# Crystals of space group I4/mmm and their formation energy and net spin moment per atom outside the frozen 4f shells

This page gathers formation energy and net spin moment per atom outside the frozen 4f shells for 7 crystals of space group I4/mmm. None of these numbers are measured. They come from PBE calculations run in VASP 6.6.1.

```
crystal,formation energy (eV/atom),"net moment per atom, without frozen 4f (μB)"
NdCr4Al8,-0.19,0.00
Sm3Co4Si16,-0.35,0.00
Dy4Ni4Ge5As2,-0.65,0.00
TmTa4Mn8,-0.07,0.00
DyAl8Fe4,-0.43,0.41
HoAl4Ga4Fe4,-0.36,0.44
ErAl4Fe8,-0.23,1.19
```

Knowing the formation energy of one of these crystals tells you little about its net spin moment per atom outside the frozen 4f shells. The highest formation energy in the table belongs to TmTa4Mn8 (−0.07 eV/atom). The lowest formation energy belongs to Dy4Ni4Ge5As2 (−0.65 eV/atom).